Here are 9 point defects in crystals that contain germanium. Their maximum shift of a host atom and density of states near the Fermi level were calculated with LDA in VASP.

```
crystal	crystal structure	defect	max. shift of a host atom (Å)	DOS within 0.4 eV of the Fermi level (states/eV per atom)
SiGe2Pb	P3m1	Pb vacancy (next to 4 Ge), cell of 31 atoms	0.80	0.29
Si2GeC	R3m	Ge vacancy, cell of 27 atoms	0.51	0.16
Ge2Sn	P3m1	Ge-on-Sn antisite (site 2 of 2), cell of 24 atoms	0.13	0.09
Pt6SiGe2	P-62m	Si-on-Pt antisite (11-fold site), cell of 27 atoms	1.15	0.24
Hf3Cu4Ge2	P-62m	C interstitial, cell of 28 atoms	0.28	0.31
Si3Ge2C	P3m1	Ge-on-Si antisite (next to 3 C and 1 Ge), cell of 24 atoms	0.17	0.13
Si7Ge6C	Cm	Si vacancy (site 5 of 7), cell of 27 atoms	0.57	0.18
PbGeO3	cubic perovskite	Ge-on-Pb antisite, cell of 40 atoms	0.18	0.03
SiGe2Sn	R3m	Ge-on-Si antisite (site 1 of 2), cell of 32 atoms	0.04	0.09
```

The Si-on-Pt antisite in Pt6SiGe2 has the largest maximum shift of a host atom (1.15 Å), the Ge-on-Si antisite in SiGe2Sn the smallest (0.04 Å). Crystals with a higher density of states near the Fermi level mostly have a larger maximum shift of a host atom too.

The C interstitial in Hf3Cu4Ge2 and the Si-on-Pt antisite in Pt6SiGe2 go against this: the C interstitial in Hf3Cu4Ge2 has the higher density of states near the Fermi level (0.31 states/eV per atom vs 0.24 states/eV per atom), yet its maximum shift of a host atom is smaller (0.28 Å vs 1.15 Å). Mean maximum shift of a host atom: 0.54 Å for the 6 crystals that contain silicon, 0.20 Å for the others.